**Computed band gap and ionisation energy for a set of single layers**

Listed below are 11 single layers with their band gap and ionisation energy. All values were computed with r2SCAN using VASP 6.6.1.

```
crystal         band gap (eV)  ionisation energy (eV)
YCl3                     5.65                    8.76
ZnBr2                    4.07                    7.39
GeBr2                    2.66                    6.73
AuI                      2.27                    5.11
Al2GaIn3Te2Se4           1.92                    5.87
InTe                     1.87                    5.65
CoCl2                    1.54                    6.94
Pb3Bi2Sb4Te12            1.08                    5.36
Bi2Sb4Te9                0.92                    5.27
Zr4TeSe3S4               0.60                    5.85
C                        0.00                    4.34
```

No crystal in the table exceeds the ionisation energy of YCl3, which is 8.76 eV. None falls below that of C, which is 4.34 eV. Where the band gap is larger, the ionisation energy is mostly higher too. AuI and Zr4TeSe3S4 depart from this. AuI has the larger band gap (2.27 eV against 0.60 eV), yet its ionisation energy is lower (5.11 eV against 5.85 eV).